Calculations with SevenNet-0 in SevenNet 0.13.0 give the volume per atom and elastic constant C12 for the 18 crystals of space group R3m in the table below.

<table>
<tr><th>crystal</th><th>volume per atom (Å³)</th><th>C12 (GPa)</th></tr>
<tr><td>K2Ba3Sr3</td><td>59.813</td><td>13.07</td></tr>
<tr><td>Al2In2SbAs3</td><td>27.923</td><td>36.50</td></tr>
<tr><td>Ga2In5As6P</td><td>27.440</td><td>35.06</td></tr>
<tr><td>Al2Ga5Sb4As3</td><td>27.265</td><td>34.23</td></tr>
<tr><td>Mg4TeSeS2</td><td>26.694</td><td>33.46</td></tr>
<tr><td>AlGa3Cd4As4S4</td><td>24.722</td><td>34.56</td></tr>
<tr><td>CuPSe2</td><td>22.800</td><td>71.36</td></tr>
<tr><td>Zn3CdSeS3</td><td>22.463</td><td>48.16</td></tr>
<tr><td>Ga2In3As3N2</td><td>21.755</td><td>100.22</td></tr>
<tr><td>MgZn4S5</td><td>20.780</td><td>51.24</td></tr>
<tr><td>CsRbCl2O6</td><td>20.518</td><td>11.49</td></tr>
<tr><td>ZrTiGe2O6</td><td>13.832</td><td>100.52</td></tr>
<tr><td>GaB4AsP4</td><td>13.636</td><td>87.68</td></tr>
<tr><td>LiMg2Cd3O8</td><td>13.157</td><td>68.84</td></tr>
<tr><td>CaZrO2F2</td><td>12.798</td><td>104.62</td></tr>
<tr><td>Si3SnC4</td><td>12.565</td><td>45.79</td></tr>
<tr><td>MgZn4O5</td><td>12.389</td><td>99.04</td></tr>
<tr><td>Ga6BiPO14</td><td>12.105</td><td>104.82</td></tr>
</table>

The elastic constant C12 ranges from 11.49 GPa for CsRbCl2O6 up to 104.82 GPa for Ga6BiPO14. If we compare two crystals, the one with the higher elastic constant C12 will in most cases have the smaller volume per atom.

Ga2In3As3N2 and Si3SnC4 go against this. Although Ga2In3As3N2 has the higher elastic constant C12 of the two (100.22 GPa and 45.79 GPa), its volume per atom of 21.755 Å³ is larger than the 12.565 Å³ of Si3SnC4. Of the crystals in the table, 6 contain oxygen. Their mean elastic constant C12 is 81.56 GPa, while that of the others is 49.28 GPa.